# Sheets that contain selenium: effective hole mass and effective electron mass

The table below lists the effective hole mass and effective electron mass of 6 sheets that contain selenium, calculated with LDA in Quantum ESPRESSO. Structural relaxation had been carried out beforehand with r2SCAN, and the resulting structures were used without further change.

```
crystal     hole mass (mₑ)  electron mass (mₑ)
ScSbSe3                0.4                 0.2
In2TeSe                0.2                 0.2
Mo2TeSe2S              0.6                 0.5
Ga2TeSe                0.2                 0.1
Mo4Te3Se4S             0.7                 0.7
Al2TeSe                0.2                 0.4
```

Crystals with a larger effective electron mass tend to have a larger effective hole mass as well, although the relation is not strict. Al2TeSe departs from this tendency: its effective electron mass is larger than that of ScSbSe3 (0.4 mₑ against 0.2 mₑ), yet its effective hole mass is smaller (0.2 mₑ against 0.4 mₑ).